We calculated the maximum gap near the Fermi level and maximum shift of a host atom of 10 titanium vacancies with r2SCAN, using the unnamed plane-wave code, and collected the results in the table below.

| crystal | crystal structure | defect | max. gap near the Fermi level (eV) | max. shift of a host atom (Å) |
|---|---|---|---|---|
| TiO2 | C222_1 | Ti vacancy, cell of 35 atoms | 1.457 | 1.3 |
| ZrTi2Pb3O9 | Pmm2 | Ti vacancy, cell of 29 atoms | 1.754 | 1.0 |
| TiGaCl6 | – | Ti vacancy, sheet, cell of 31 atoms | 2.210 | 1.0 |
| TiS3 | – | Ti vacancy, sheet, cell of 31 atoms | 0.394 | 0.7 |
| NaTi2BiO6 | R3 | Ti vacancy (6-fold site), cell of 29 atoms | 0.949 | 0.6 |
| BaSr2Ti3O9 | P-3m1 | Ti vacancy (site 1 of 2), cell of 29 atoms | 1.373 | 0.3 |
| Ti2AlNi2P | R3m | Ti vacancy (10-fold site), cell of 23 atoms | 0.370 | 0.3 |
| La2Ti2O7 | Fd-3m | Ti vacancy, cell of 43 atoms | 2.049 | 0.3 |
| Ba2TiPbO6 | P4mm | Ti vacancy, cell of 39 atoms | 1.032 | 0.2 |
| ZrHf2TiO8 | I-4 | Ti vacancy, cell of 47 atoms | 2.207 | 0.2 |

The maximum gap near the Fermi level barely differs between the Ti vacancy in TiGaCl6 (2.210 eV) and the Ti vacancy in ZrHf2TiO8 (2.207 eV), yet the maximum shift of a host atom is 1.0 Å for the first and 0.2 Å for the second. The maximum shift of a host atom does not follow the maximum gap near the Fermi level in any obvious way here.